**The formation energy and mean nearest-neighbour distance of crystals of space group Fmm2**

The following table gathers calculated formation energy and mean nearest-neighbour distance for 9 crystals of space group Fmm2. The calculations were performed in VASP 6.6.1 at the PBEsol level. The mean atomic mass depends only on the formula and is therefore not a calculated quantity.

| crystal | mean atomic mass (u) | formation energy (eV/atom) | mean nearest-neighbour distance (Å) |
|---|---|---|---|
| FeNi3B2 | 42.3 | -0.3105 | 2.11 |
| Ta2W2CN3 | 98.0 | -0.8307 | 2.19 |
| Ni3IrRu4 | 96.6 | 0.1130 | 2.56 |
| Al2NiCu2Rh3 | 68.6 | -0.2988 | 2.56 |
| ZnIn2Te2Se2 | 101.2 | -0.4265 | 2.56 |
| ZrTa3Si2 | 115.0 | -0.6392 | 2.62 |
| NbW2Mo2 | 130.5 | -0.0477 | 2.72 |
| Na4AgAu3Te2Se2 | 100.3 | -0.4438 | 2.88 |
| Pb8Te7Se | 164.4 | -0.3508 | 3.18 |

Of the crystals in the table, Pb8Te7Se has the largest mean nearest-neighbour distance, at 3.18 Å, and FeNi3B2 the smallest, at 2.11 Å. The mean nearest-neighbour distance and the mean atomic mass broadly rise together: where the one is larger, the other is usually higher as well. Compare Al2NiCu2Rh3 with Ta2W2CN3. With 2.56 Å against 2.19 Å, Al2NiCu2Rh3 has a larger mean nearest-neighbour distance, yet its mean atomic mass of 68.6 u is lower than the 98.0 u of Ta2W2CN3.